# Crystals that contain manganese: density of states near the Fermi level and maximum atomic spin moment

The 19 crystals that contain manganese in the table are listed with their density of states near the Fermi level and maximum atomic spin moment. These were obtained from calculations with PBEsol in Quantum ESPRESSO 7.5. The structures used here are those relaxed with PBE. The column of mean atomic mass is derived from the formula and is not a result of the calculations.

```
crystal        structure  mean atomic mass (u)  DOS within 0.2 eV of the Fermi level (states/eV per atom)  max. spin moment of an atom (μB)
Sr2VMnO6          P4/mmm                  37.7                                                        0.2                              2.59
MnAuSn      half-Heusler                 123.5                                                        0.3                              4.02
MnBC               P-6m2                  25.9                                                        0.3                              3.29
MnFeBi2O6             R3                  62.5                                                        0.4                              3.48
MnSnSe3               R3                  82.1                                                        0.4                              3.89
MnAl2Ag           P4/mmm                  54.2                                                        0.5                              2.09
MnAl2Ni           P4/mmm                  41.9                                                        0.5                              2.20
MnCrTe2              R3m                  90.5                                                        0.5                              4.29
LaMn2Si2          I4/mmm                  61.0                                                        0.6                              1.86
MnGeSe3              R3c                  72.9                                                        0.7                              3.06
Mn3GeC             Pm-3m                  49.9                                                        0.7                              0.92
VMnN               I-4m2                  40.0                                                        0.7                              1.89
MnFePd6           P4/mmm                  93.7                                                        0.7                              3.92
MnNi              P4/mmm                  56.8                                                        0.7                              3.43
MnFe2Co             C2/m                  56.4                                                        1.1                              2.54
MnFeNiPt            Pmmm                  91.1                                                        1.1                              3.29
MnCoCu3Pd3          Pmm2                  78.0                                                        1.1                              3.87
MnPd2Ru             Pmmm                  92.2                                                        1.1                              3.67
MnCoPd3Pt3          Pmm2                 127.3                                                        1.2                              3.86
```

Highest value of maximum atomic spin moment: MnCrTe2, 4.29 μB. Lowest value: Mn3GeC, 0.92 μB. A larger maximum atomic spin moment generally goes with a higher mean atomic mass. MnBC and LaMn2Si2 run against this tendency. MnBC has the larger maximum atomic spin moment, 3.29 μB against 1.86 μB, but its mean atomic mass, 25.9 u, is lower than the 61.0 u of LaMn2Si2.